## Crystals of space group Cm: formation energy, mean nearest-neighbour distance, band gap and density

For 14 crystals of space group Cm we calculated formation energy, mean nearest-neighbour distance, band gap and density with LDA, using VASP 6.6.1, and collected the results in the table.

| crystal | formation energy (eV/atom) | mean nearest-neighbour distance (Å) | band gap (eV) | density (g/cm³) |
|---|---|---|---|---|
| Cu5Mo | 0.188 | 2.4770 | 0.00 | 9.69 |
| Al3CuAg | -0.065 | 2.6137 | 0.00 | 5.68 |
| GaInTe3 | -0.171 | 2.7329 | 0.18 | 6.36 |
| ZnCd2Hg3Te6 | -0.244 | 2.7095 | 0.00 | 7.11 |
| GaIn2P3 | -0.263 | 2.4117 | 0.72 | 4.72 |
| Al4Ni8BiSb3 | -0.330 | 2.4433 | 0.00 | 8.42 |
| GaIn3Te2Se2 | -0.355 | 2.6171 | 0.15 | 5.72 |
| ZnHg2SeS2 | -0.410 | 2.3963 | 0.00 | 7.16 |
| Pd8Ge4Sn3Pb | -0.498 | 2.5501 | 0.00 | 10.29 |
| LiAsSe2 | -0.576 | 2.4591 | 0.33 | 5.01 |
| TaNb3C2N2 | -0.911 | 2.0780 | 0.00 | 8.58 |
| Al2InN3 | -1.183 | 1.9190 | 2.07 | 4.98 |
| TiNb2VO8 | -3.011 | 1.8811 | 0.00 | 4.64 |
| TiTaNbVO8 | -3.036 | 1.8830 | 0.00 | 5.60 |

The largest mean nearest-neighbour distance in the table belongs to GaInTe3, at 2.7329 Å. At the other end is TiNb2VO8, with 1.8811 Å. The formation energy and the mean nearest-neighbour distance tend to rise together: a higher formation energy usually comes with a larger mean nearest-neighbour distance. The tendency does not hold for GaIn2P3 and Pd8Ge4Sn3Pb. The formation energy of GaIn2P3 is higher, at -0.263 eV/atom against -0.498 eV/atom, but its mean nearest-neighbour distance is smaller: 2.4117 Å against 2.5501 Å. Volumes from LDA are usually a little smaller than measured, so the densities are a little high.